The table lists the maximum gap near the Fermi level and maximum atomic spin moment of 15 point defects in crystals that contain oxygen, calculated with PBE in GPAW.

| crystal | crystal structure | defect | max. gap near the Fermi level (eV) | max. spin moment of an atom (μB) |
|---|---|---|---|---|
| Mg2VBiO6 | Pnma | V vacancy, cell of 39 atoms | 0.631 | 0.3 |
| Cd3SiO5 | P4/nmm | Cd vacancy (5-fold site), cell of 35 atoms | 0.833 | 0.4 |
| MgNiO2 | R-3m | Ni vacancy, cell of 27 atoms | 0.889 | 1.3 |
| BaZrO3 | cubic perovskite | 25% Fe | 0.898 | 3.3 |
| BaTiO3 | Amm2 | V-doped, cell of 30 atoms | 1.438 | 0.8 |
| Lu2TaNbO8 | P2 | Cu interstitial, cell of 25 atoms | 1.836 | 0.6 |
| Na2TaNbO6 | R-3 | Na-on-Nb antisite, cell of 40 atoms | 1.997 | 0.3 |
| NbPO5 | P4/nmm | P vacancy, cell of 27 atoms | 2.023 | 0.7 |
| PbTiO3 | P4mm | Cl-doped, cell of 30 atoms | 2.149 | 0.2 |
| ZrP2H2O6 | – | P vacancy, sheet, cell of 32 atoms | 2.453 | 0.3 |
| ZnWO4 | P2/c | Ta-doped, cell of 24 atoms | 2.898 | 0.1 |
| LaVO4 | I4_1/amd | Zr-doped, cell of 36 atoms | 2.957 | 0.1 |
| Si2N2O | Cmc2_1 | C-doped, cell of 30 atoms | 3.522 | 0.2 |
| SiO2 | P3_221 | Ag-doped, cell of 27 atoms | 3.633 | 0.1 |
| Si2GeO6 | C2 | In-doped, cell of 36 atoms | 3.822 | 0.1 |

At 3.822 eV, the maximum gap near the Fermi level of In-doped Si2GeO6 is the largest in the set. The V vacancy in Mg2VBiO6 has the smallest, 0.631 eV. Crystals with a larger maximum atomic spin moment mostly have a smaller maximum gap near the Fermi level. The trend fails for V-doped BaTiO3 against the V vacancy in Mg2VBiO6: V-doped BaTiO3 leads in maximum atomic spin moment (0.8 μB against 0.3 μB), but its maximum gap near the Fermi level is larger (1.438 eV against 0.631 eV).